Calculated effective electron mass, band gap and formation energy of crystals of space group Im-3m that contain fluorine

Below are 7 crystals of space group Im-3m that contain fluorine. Their effective electron mass, band gap and formation energy come from calculations with PBEsol in VASP 6.6.1.

| crystal | electron mass (mₑ) | band gap (eV) | formation energy (eV/atom) |
|---|---|---|---|
| Y3AlF12 | 0.619 | 6.74 | -3.92 |
| YAl3F12 | 0.579 | 7.12 | -3.66 |
| Al3GaF12 | 0.599 | 6.13 | -3.33 |
| AlGa3F12 | 0.444 | 4.48 | -2.84 |
| Cs3RbF4 | 0.410 | 6.05 | -2.58 |
| Cs4SnPb3F12 | 0.387 | 2.12 | -2.50 |
| Cs4Sn3PbF12 | 0.347 | 1.54 | -2.48 |

The largest effective electron mass belongs to Y3AlF12, with 0.619 mₑ. The smallest effective electron mass belongs to Cs4Sn3PbF12, with 0.347 mₑ. The effective electron mass and the formation energy tend to move in opposite directions. A crystal with a larger effective electron mass usually has a lower formation energy.

An exception is Al3GaF12. Its effective electron mass is larger than that of YAl3F12, at 0.599 mₑ against 0.579 mₑ. Its formation energy is higher, though, at -3.33 eV/atom against -3.66 eV/atom. The 3 crystals that contain caesium have a mean effective electron mass of 0.381 mₑ. For the rest, the mean is 0.560 mₑ.